The table lists mean nearest-neighbour distance, formation energy and density for 15 crystals of space group P4mm. We compute every value with SevenNet-0, running SevenNet.

| crystal | mean nearest-neighbour distance (Å) | formation energy (eV/atom) | density (g/cm³) |
|---|---|---|---|
| TiSnPb2O6 | 2.060 | -1.89 | 7.5 |
| ZrHfIr6B | 2.386 | -0.74 | 17.7 |
| TiFeCoPt | 2.482 | -0.45 | 11.2 |
| TiPbSe3 | 2.549 | -0.81 | 5.8 |
| SrCaFe2Bi4 | 2.988 | -0.16 | 8.3 |
| InCuO2 | 2.063 | -0.79 | 6.3 |
| ZrHfPb2O6 | 2.155 | -2.53 | 8.7 |
| Fe4BiP | 2.378 | 0.02 | 9.2 |
| TaAlCoIr | 2.536 | -0.64 | 13.9 |
| Mn3Fe3Ni2 | 2.411 | 0.03 | 8.6 |
| K3Nb2BiO9 | 2.204 | -2.01 | 5.2 |
| NaZr2BiO6 | 2.121 | -2.53 | 5.7 |
| MgTiO3 | 1.892 | -2.77 | 3.1 |
| ZnAl3FeNi3 | 2.474 | -0.50 | 6.6 |
| ScTaMnCo | 2.633 | -0.27 | 9.8 |

Of all these crystals, MgTiO3 shows the smallest mean nearest-neighbour distance at 1.892 Å, while SrCaFe2Bi4 reaches 2.988 Å, the largest mean nearest-neighbour distance here. The table shows a clear tendency. Crystals whose formation energy is higher mostly have a mean nearest-neighbour distance that is larger too. Not every pair follows it. Fe4BiP has a formation energy of 0.02 eV/atom and TiPbSe3 one of -0.81 eV/atom, but the mean nearest-neighbour distance of Fe4BiP is 2.378 Å, which is smaller than the 2.549 Å of TiPbSe3.